### Crystals that contain mercury: volume per atom, minimum optical phonon frequency, maximum zone-centre phonon frequency without LO shift and density

Listed here are 9 crystals that contain mercury together with their volume per atom, minimum optical phonon frequency, maximum zone-centre phonon frequency without LO shift and density, each calculated with HSE06 in the unnamed code.

| crystal | volume per atom (Å³) | min. optical phonon at Γ (cm⁻¹) | max. phonon at Γ, no LO shift (cm⁻¹) | density (g/cm³) |
|---|---|---|---|---|
| Cd3HgO4 (Pm-3m) | 13.355 | 80.4 | 378.8 | 9.4 |
| HgO2 (Pa-3) | 13.647 | 50.9 | 922.0 | 9.4 |
| MgCd2HgSe4 (I-42m) | 28.413 | 38.2 | 278.0 | 5.6 |
| Mg3HgTe4 (P-43m) | 34.131 | 35.6 | 266.2 | 4.8 |
| MgHgTe2 (I-42d) | 34.522 | 29.3 | 253.8 | 5.8 |
| HgSe (P3_221) | 29.469 | 28.8 | 238.3 | 7.9 |
| AlHg2 (I4/mmm) | 21.615 | 26.3 | 167.2 | 11.0 |
| HgTe (P3_221) | 33.313 | 16.5 | 182.8 | 8.2 |
| AlCu5Hg2 (I4/mmm) | 14.499 | -34.2 | 277.6 | 10.7 |

The highest minimum optical phonon frequency in the table belongs to Cd3HgO4, at 80.4 cm⁻¹. The lowest belongs to AlCu5Hg2, at -34.2 cm⁻¹. On the whole, the maximum zone-centre phonon frequency without LO shift is higher where the minimum optical phonon frequency is higher, though the tendency is not strict. Comparing HgSe with AlCu5Hg2 gives a counterexample. The minimum optical phonon frequency is higher for HgSe (28.8 cm⁻¹ against -34.2 cm⁻¹), while the maximum zone-centre phonon frequency without LO shift is lower (238.3 cm⁻¹ against 277.6 cm⁻¹). Negative values in the phonon table denote imaginary frequencies. Their presence indicates that the structure is not stable in this form.